# Volume per atom, minimum direct gap and density computed for crystals of space group P3_221

For 6 crystals of space group P3_221, volume per atom, minimum direct gap and density were computed at the PBE+D3 level with SIESTA 5.4.2, as listed below.

```
crystal  volume per atom (Å³)  minimum direct gap (eV)  density (g/cm³)
SiO2                   12.286                     6.06              2.7
GeO2                   13.624                     2.96              4.3
S                      23.640                     1.97              2.3
HgO                    15.985                     0.72             11.2
HgTe                   30.518                     0.48              8.9
Se                     24.889                     0.38              5.3
```

The volume per atom is largest for HgTe at 30.518 Å³ and smallest for SiO2 at 12.286 Å³. The minimum direct gap and the volume per atom tend to move in opposite directions across the table. Compare S with HgO: minimum direct gap 1.97 eV and 0.72 eV, volume per atom 23.640 Å³ and 15.985 Å³. Here the larger minimum direct gap comes with the larger volume per atom. Mean volume per atom: 13.965 Å³ for the 3 entries that contain oxygen, 26.349 Å³ for the rest.